The table below lists the densities of states near the Fermi level of 10 crystals that contain lanthanum, calculated with PBE in CP2K 2026.2. Relaxation of the crystal structures had been carried out with PBEsol beforehand. The column for mean atomic mass follows from each formula and is not an output of the calculations.

| crystal | DOS within 0.2 eV of the Fermi level (states/eV per atom) | mean atomic mass (u) |
|---|---|---|
| La2VZnO6 (P4/mmm) | 0.3 | 49.01 |
| La2TiVS6 (Fm-3m) | 0.4 | 56.90 |
| LaFeO3 (cubic perovskite) | 0.4 | 48.55 |
| LaFe2BiO6 (R32) | 0.5 | 55.56 |
| La2TiGaS6 (Fm-3m) | 0.5 | 58.78 |
| LaCrBiO (P4/nmm) | 0.5 | 103.97 |
| LaTiGe2 (Cmcm) | 0.6 | 83.01 |
| LaFe2P2 (I4/mmm) | 0.7 | 62.51 |
| LaGa2InS6 (P4/mmm) | 0.7 | 58.55 |
| LaZn2 (P6/mmm) | 0.8 | 89.89 |

Density of states near the Fermi level ranges from 0.3 states/eV per atom for La2VZnO6 up to 0.8 states/eV per atom for LaZn2. Crystals with a higher mean atomic mass mostly have a higher density of states near the Fermi level as well, though not in every case. One exception: LaCrBiO has the higher mean atomic mass (103.97 u against 58.55 u for LaGa2InS6), yet its density of states near the Fermi level (0.5 states/eV per atom) is lower than that of LaGa2InS6 (0.7 states/eV per atom).

Calculations of this kind do not show whether all of these crystals can be made, and some exist only on paper.